## Films that contain gallium: surface energy, minimum direct gap and mean nearest-neighbour distance

For each of 7 films that contain gallium, the table gives surface energy, minimum direct gap and mean nearest-neighbour distance. The values come from calculations with PBE+D3(BJ), carried out in CP2K 2026.2.

| crystal | crystal structure | film | surface energy (J/m²) | minimum direct gap (eV) | mean nearest-neighbour distance (Å) |
|---|---|---|---|---|---|
| AlGaO3(10-11) | R-3 | 8.1 Å | 2.098 | 2.63 | 1.8150 |
| Al2GaN3(010) | Imm2 | 9.4 Å | 2.699 | 2.52 | 1.8607 |
| Ga2SiGeO7(010) | Cm | 8.1 Å | 1.507 | 2.11 | 1.7502 |
| Ga2Se3(010) | Cc | 5.8 Å | 0.525 | 1.56 | 2.3772 |
| Al2GaAs2P(010) | Imm2 | 6.0 Å | 1.051 | 0.75 | 2.4054 |
| AlGa2In3As3P3(10-10) | P31m | 18.5 Å | 0.558 | 0.73 | 2.4593 |
| AlGaBiAs(11-20) | R3m | 10.8 Å | 0.556 | 0.23 | 2.5411 |

A larger minimum direct gap mostly goes with a smaller mean nearest-neighbour distance in this set. An exception is AlGaO3(10-11): its minimum direct gap is larger than that of Ga2SiGeO7(010) (2.63 eV against 2.11 eV), but its mean nearest-neighbour distance is larger (1.8150 Å against 1.7502 Å). Mean minimum direct gap: 0.57 eV for the 3 crystals that contain arsenic, 2.21 eV for the rest.